**Computed lattice parameter b, density, lattice parameter c and volume per atom across crystals of space group Aem2 that contain selenium**

This table collects calculated lattice parameter b, density, lattice parameter c and volume per atom for 9 crystals of space group Aem2 that contain selenium, obtained with MACE-MPA-0 in MACE.

```
crystal       b (Å)  density (g/cm³)   c (Å)  volume per atom (Å³)
CsErSe3S      8.714            5.464   8.754                28.828
GaInCu2Se4    8.176            5.392  11.609                24.158
In2CdTe2Se2   8.928            5.266  12.260                34.022
AlInAg2Se4    8.677            5.106  11.689                27.378
In2CdSe4      8.483            5.104  11.920                30.579
ZnIn2Se4      8.230            5.079  11.832                28.535
Mg2ZnHgTe3Se  9.008            5.002  12.638                32.216
MgAg2GeSe4    8.825            4.799  11.710                27.186
MgSnSeC       7.676            4.686  11.283                20.729
```

The volume per atom generally follows the lattice parameter c: a larger lattice parameter c mostly comes with a larger volume per atom. MgAg2GeSe4 has a larger lattice parameter c than CsErSe3S (11.710 Å against 8.754 Å), yet its volume per atom is smaller: 27.186 Å³ against 28.828 Å³. The lattice parameter c ranges from 8.754 Å for CsErSe3S to 12.638 Å for Mg2ZnHgTe3Se.